# A table of crystals of space group Pmm2 that contain tin with their band gap and lattice parameter a

Below are the band gap and lattice parameter a of 6 crystals of space group Pmm2 that contain tin. We calculated them with PBE+D3(BJ), using CP2K. Mean atomic mass comes from the chemical formula alone. No calculation was needed for it.

```
crystal    band gap (eV)  a (Å)  mean atomic mass (u)
ZnSn5O6             0.44   3.86                    63
CaSn2PbO6           1.06   4.06                    58
BaSn2PbO6           0.66   4.16                    68
CdSnTeSe            0.00   4.36                   109
SrSn2PbO6           0.91   4.11                    63
Si2Ge3Sn3           0.00   4.20                    79
```

CdSnTeSe has the largest lattice parameter a in the table, at 4.36 Å. ZnSn5O6 has the smallest lattice parameter a, at 3.86 Å. Crystals with a higher mean atomic mass tend to have a larger lattice parameter a as well. The rule is not strict. ZnSn5O6 and CaSn2PbO6 break the pattern. With 63 u against 58 u, ZnSn5O6 has the higher mean atomic mass. Its lattice parameter a of 3.86 Å is smaller than the 4.06 Å of CaSn2PbO6.